# Calculated effective hole mass, effective electron mass and band gap of crystals that contain sulfur

The following table contains calculated effective hole mass, effective electron mass and band gap for 9 crystals that contain sulfur. The calculations were done with r2SCAN in GPAW 26.7.0. The crystal structures had been relaxed with PBE before these calculations. The mean atomic mass in the table is not a result of the calculations but follows directly from the chemical formula.

```
crystal	hole mass (mₑ)	mean atomic mass (u)	electron mass (mₑ)	band gap (eV)
GaCuSeS (I2_12_12_1)	0.3	61.08	0.106	0.69
GaCuS2 (I-42d)	0.4	49.35	0.156	1.03
CsLuS2 (R-3m)	0.6	93.00	0.453	2.49
Ge4Se5S3 (C2)	1.7	65.13	1.162	2.12
LiCuAgTeS3I (P1)	0.7	66.13	0.407	1.26
Mg2ZnCdS4 (P4mm)	0.5	44.33	0.341	1.07
ZrSO (half-Heusler)	0.5	46.43	0.541	1.52
In2Cu2Te3S (C2)	0.3	96.45	0.050	0.30
RbLuS2 (R-3m)	0.5	81.14	0.513	2.73
```

The effective electron mass and the effective hole mass mostly rise together in this table: a larger effective electron mass usually goes with a larger effective hole mass. The tendency does not hold for ZrSO and LiCuAgTeS3I. The effective electron mass of ZrSO is larger (0.541 mₑ, against 0.407 mₑ for LiCuAgTeS3I). Its effective hole mass is smaller (0.5 mₑ, against 0.7 mₑ).